### Crystals that contain sulfur: volume per atom, density and formation energy

This table covers 14 crystals that contain sulfur. It shows the volume per atom, density and formation energy of each. The values were computed with PBE+D3(BJ), using GPAW.

| crystal | volume per atom (Å³) | density (g/cm³) | formation energy (eV/atom) |
|---|---|---|---|
| TiMoS4 (P-3m1) | 17.737 | 4.245 | -1.13 |
| Hf2MoSnS8 (P3m1) | 20.574 | 5.570 | -1.11 |
| ZrMo3S8 (Pmm2) | 18.104 | 4.858 | -1.06 |
| NbSeS (R3m) | 19.641 | 5.747 | -1.03 |
| Ta2Mo2Se3S5 (Pm) | 18.962 | 6.940 | -0.95 |
| VMo3Se3S5 (P3m1) | 17.975 | 5.666 | -0.89 |
| TiPtSe2S2 (P-3m1) | 19.144 | 6.723 | -0.79 |
| AgBiSCl2 (Cmcm) | 23.657 | 5.893 | -0.73 |
| NbSn2Se3S3 (P3m1) | 22.279 | 5.494 | -0.59 |
| MoSnTeS3 (P3m1) | 21.204 | 5.723 | -0.47 |
| TaReTe2S2 (P3m1) | 20.789 | 9.139 | -0.42 |
| Re3WSe4S4 (R3m) | 18.146 | 9.049 | -0.41 |
| In4Te2SeS (Pm) | 30.960 | 5.535 | -0.38 |
| WS3 (P6/mmm) | 27.433 | 4.237 | -0.12 |

Of all crystals here, In4Te2SeS has the largest volume per atom. Its value is 30.960 Å³. The smallest volume per atom is that of TiMoS4, at 17.737 Å³. The volume per atom mostly grows with the formation energy. A few crystals may break this pattern. VMo3Se3S5 and Hf2MoSnS8 go against this tendency. VMo3Se3S5 has the higher formation energy, -0.89 eV/atom against -1.11 eV/atom. Yet its volume per atom is smaller, 17.975 Å³ against 20.574 Å³. Calculations of this kind do not show whether all of these crystals can be made. Some exist only on paper.